## Computed values: maximum gap near the Fermi level and defect formation energy of point defects in crystals that contain silicon

Each row is one of 7 point defects in crystals that contain silicon. The maximum gap near the Fermi level and defect formation energy come from calculations with PBEsol. The program was GPAW 26.7.0.

```
crystal    crystal structure                                                                                      defect  max. gap near the Fermi level (eV)  defect formation energy (eV)
Mg2SiGeN4                 Pc                                                         Si-on-Ge antisite, cell of 32 atoms                               3.399                        -2.258
SiGe                P6_3/mmc                                                         Ge-on-Si antisite, cell of 32 atoms                               0.252                         0.066
ZnSiN2                   R3m                                                         Zn-on-Si antisite, cell of 28 atoms                               1.335                         1.856
MgSiAs2                I-42d                                                                As vacancy, cell of 31 atoms                               0.392                         2.619
Si3N4                  I-43d                                                            H interstitial, cell of 29 atoms                               3.862                         2.847
SnSiO4                  Cmmm  O vacancy (next to 1 Si and 2 Sn), +2% biaxial strain in the (001) plane, cell of 23 atoms                               2.141                         3.616
Ge2SiN4               P2_1/m                                                                Si vacancy, cell of 27 atoms                               1.944                        11.727
```

Of all the crystals here, the H interstitial in Si3N4 has the largest maximum gap near the Fermi level: 3.862 eV. At the other end sits the Ge-on-Si antisite in SiGe, with 0.252 eV. Knowing the maximum gap near the Fermi level of a crystal here does not help to guess its defect formation energy. The mean maximum gap near the Fermi level is 2.635 eV for the 4 crystals that contain nitrogen, and 0.928 eV for the rest.